The band gap and volume per atom of crystals that contain bismuth as calculated

I used VASP with PBE+U to calculate the band gap and volume per atom of 6 crystals that contain bismuth. The table collects the results. The column with the mean atomic mass is taken from the formula, not from the calculations. Calculations of this kind do not show whether all of these crystals can be made, and some of them exist only on paper.

```
crystal       structure  band gap (eV)  volume per atom (Å³)  mean atomic mass (u)
HoBi          rock salt          0.000                 32.72                 187.0
LuNiBi     half-Heusler          0.000                 21.51                 147.5
V2MnCoBi2           R3m          0.499                 17.78                 105.6
LuBi2ClO4        P4/mmm          1.238                 16.97                  86.5
LaBi2ClO4        P4/mmm          1.291                 18.38                  82.0
YBi2ClO4         P4/mmm          1.434                 17.21                  75.8
```

In most pairs of crystals, the one with the larger band gap has the lower mean atomic mass.